**Band gap and electron affinity of films with (0001) faces from calculation**

The table below lists 12 films with (0001) faces together with their band gap and electron affinity, all of which were calculated with LDA in CP2K. It should be kept in mind that the geometries come from a prior relaxation with PBE.

| crystal | crystal structure | film | band gap (eV) | electron affinity (eV) |
|---|---|---|---|---|
| Ti3Se4(0001) | P6_3/m | 5.3 Å | 0.17 | 4.5 |
| Ge3N4(0001) | P6_3/m | 4.7 Å | 0.28 | 6.1 |
| Cu3AgO2(0001) | R-3m | 12.5 Å | 0.78 | 5.1 |
| In2O3(0001) | R-3c | 4.9 Å | 1.07 | 5.0 |
| Si15As2N18(0001) | – | 7 Å, As at the surface | 1.21 | 4.3 |
| Si15Sb2N18(0001) | – | 7 Å, Sb at the surface | 1.48 | 4.0 |
| Si3N4(0001) | – | 7 Å, N at the surface | 1.83 | 4.4 |
| ScInO3(0001) | R-3 | 4.8 Å | 2.04 | 3.8 |
| Y2O3(0001) | R-3c | 10.1 Å | 2.52 | 1.4 |
| TiZnO3(0001) | R-3 | 18.8 Å | 3.02 | 3.8 |
| Al2O3(0001) | R-3c | 4.4 Å | 3.44 | 2.4 |
| La2O3(0001) | P-3m1 | 6.2 Å | 3.73 | 2.2 |

- Crystals with a larger band gap tend to have a smaller electron affinity, although this is a tendency rather than a strict rule.
- Compare Cu3AgO2(0001) with Ti3Se4(0001): Cu3AgO2(0001) has the larger band gap, 0.78 eV against 0.17 eV, while its electron affinity of 5.1 eV is larger than the 4.5 eV of Ti3Se4(0001).
- Al2O3(0001) and Y2O3(0001) also do not follow the pattern, since Al2O3(0001) has the larger band gap of the two, 3.44 eV to 2.52 eV, while its electron affinity of 2.4 eV is larger than the 1.4 eV of Y2O3(0001).
- If we separate out the 7 crystals that contain oxygen, their mean electron affinity is 3.4 eV, while the others average 4.7 eV.
- Ge3N4(0001) stands out with an electron affinity of 6.1 eV, the largest in the table, while the electron affinity of Y2O3(0001), at 1.4 eV, is the smallest.